### Films with (11-20) faces compared by minimum direct gap and electron affinity

Below are 18 films with (11-20) faces. For each, minimum direct gap and electron affinity were computed with HSE06@PBE in GPAW 26.7.0. The geometries come from an earlier relaxation with PBE.

<table>
<tr><th>crystal</th><th>crystal structure</th><th>film</th><th>minimum direct gap (eV)</th><th>electron affinity (eV)</th></tr>
<tr><td>Li2HfF6(11-20)</td><td>P-31m</td><td>5.0 Å</td><td>9.206</td><td>1.14</td></tr>
<tr><td>SrCaBr4(11-20)</td><td>R-3m</td><td>5.2 Å</td><td>4.997</td><td>2.03</td></tr>
<tr><td>Y2O3(11-20)</td><td>P-3m1</td><td>11.0 Å</td><td>4.303</td><td>1.31</td></tr>
<tr><td>MgZnSeS(11-20)</td><td>P3m1</td><td>4.1 Å</td><td>4.062</td><td>3.01</td></tr>
<tr><td>Mg2SeS(11-20)</td><td>P3m1</td><td>10.4 Å</td><td>3.927</td><td>3.02</td></tr>
<tr><td>GaAlN2(11-20)</td><td>R3m</td><td>6.3 Å</td><td>3.288</td><td>3.47</td></tr>
<tr><td>MgSiN2(11-20)</td><td>P3m1</td><td>7.8 Å</td><td>2.976</td><td>2.77</td></tr>
<tr><td>CdZnS2(11-20)</td><td>R3m</td><td>8.0 Å</td><td>2.934</td><td>3.86</td></tr>
<tr><td>Ga3AlN4(11-20)</td><td>P3m1</td><td>4.8 Å</td><td>2.524</td><td>3.84</td></tr>
<tr><td>Cs2PdC2(11-20)</td><td>P-3m1</td><td>11.5 Å</td><td>2.443</td><td>1.06</td></tr>
<tr><td>ZnSiN2(11-20)</td><td>P3m1</td><td>9.2 Å</td><td>2.418</td><td>3.74</td></tr>
<tr><td>Si5Sn(11-20)</td><td>P3m1</td><td>6.0 Å, H-capped</td><td>2.108</td><td>3.13</td></tr>
<tr><td>SiGe3(11-20)</td><td>R3m</td><td>6.0 Å, H-capped</td><td>2.100</td><td>3.02</td></tr>
<tr><td>GaBPN(11-20)</td><td>R3m</td><td>8.0 Å</td><td>1.698</td><td>3.99</td></tr>
<tr><td>GaAlAs2(11-20)</td><td>R3m</td><td>10.2 Å</td><td>1.657</td><td>4.06</td></tr>
<tr><td>GaInAsP(11-20)</td><td>R3m</td><td>12.4 Å</td><td>1.529</td><td>3.90</td></tr>
<tr><td>GeSnTeS(11-20)</td><td>R3m</td><td>6.3 Å</td><td>1.377</td><td>4.03</td></tr>
<tr><td>AlInAs2(11-20)</td><td>R3m</td><td>6.3 Å</td><td>1.181</td><td>4.48</td></tr>
</table>

AlInAs2(11-20) has the largest electron affinity in the table, 4.48 eV. Cs2PdC2(11-20) has the smallest electron affinity, 1.06 eV. Crystals with a larger minimum direct gap tend to have a smaller electron affinity.

MgZnSeS(11-20) and Cs2PdC2(11-20) go against this. MgZnSeS(11-20) has the larger minimum direct gap (4.062 eV against 2.443 eV) but the larger electron affinity (3.01 eV against 1.06 eV). Cs2PdC2(11-20) and ZnSiN2(11-20) have nearly the same minimum direct gap, 2.443 eV and 2.418 eV. Their electron affinity differs clearly, 1.06 eV against 3.74 eV. Split the table. The 3 crystals that contain arsenic average 4.15 eV in electron affinity, the remaining ones 2.89 eV.